Table of Young's modulus, bulk modulus and minimum optical phonon frequency for crystals that contain vanadium

The table below lists the Young's modulus, bulk modulus and minimum optical phonon frequency of 16 crystals that contain vanadium, all calculated with PET-OMAD-S in UPET.

```
crystal     structure  Young's modulus (GPa)  bulk modulus (GPa)  min. optical phonon at Γ (cm⁻¹)
TaNbVN3          P3m1                    511                 310                            142.3
Ta2VC3           Immm                    413                 295                             49.6
Ta3VC4         P2_1/m                    422                 293                             83.7
HfTaVC3          Imm2                    394                 261                            138.6
V2Ru3Ge2          R3m                    236                 218                            127.3
ZrTi2VN2         Amm2                    321                 208                            135.5
VW3Si7Ge         I4mm                    377                 202                            138.5
VAlC2            P3m1                    183                 188                            147.7
NbV4Mo          F-43m                    134                 188                            164.1
Hf4Ta5VSi6         P3                    207                 171                             61.4
VP          NiAs type                    295                 169                            262.8
VSiGe            I4mm                    277                 158                            219.3
Hf3VAlSi3          Pm                    208                 143                             99.3
ScVSiGe        Pmc2_1                    186                 128                            114.3
VZn3N3       P6_3/mmc                    115                 120                             83.7
Na3VTe4         P-43m                      4                   6                             15.2
```

On the whole, the bulk modulus rises with the Young's modulus. The trend does not hold for Hf3VAlSi3 and NbV4Mo. Although the Young's modulus of Hf3VAlSi3 is higher (208 GPa versus 134 GPa), its bulk modulus (143 GPa) is lower than that of NbV4Mo (188 GPa). A second exception is VSiGe, which has a higher Young's modulus than VAlC2 (277 GPa against 183 GPa), yet its bulk modulus is lower than that of VAlC2 (158 GPa against 188 GPa). TaNbVN3 has the highest bulk modulus in the table, at 310 GPa, and Na3VTe4 has the lowest bulk modulus, at 6 GPa. The mean bulk modulus is 266 GPa among the 5 entries that contain tantalum and 157 GPa among those that do not.